Calculated surface energy and work function for films with (100) faces that contain silicon

For 8 films with (100) faces that contain silicon we have calculated the surface energy and work function with PBEsol, using GPAW 26.7.0, and the results are collected in the following table.

| crystal | crystal structure | film | surface energy (J/m²) | work function (eV) |
|---|---|---|---|---|
| SrSi2(100) | I4_1/amd | 4.4 Å | 0.93 | 2.92 |
| CsFe2SiAs(100) | I4mm | 3.7 Å | 1.04 | 4.05 |
| Ti2SiC(100) | Imm2 | 5.9 Å | 2.25 | 4.14 |
| WMoSi4(100) | Cmmm | 9.1 Å | 2.48 | 4.36 |
| TiNbSi4(100) | Amm2 | 5.3 Å | 2.18 | 4.60 |
| NiPtSiGe(100) | Pmn2_1 | 5.2 Å | 1.62 | 4.63 |
| TiIrSi2(100) | Pmn2_1 | 3.9 Å | 1.70 | 4.75 |
| MoSiO4(100) | Cmmm | 6.3 Å | 0.98 | 5.45 |

In the table, MoSiO4(100) has the largest work function and SrSi2(100) the smallest, with values of 5.45 eV and 2.92 eV respectively. Within this set of crystals, the surface energy and the work function vary without any clear connection between them.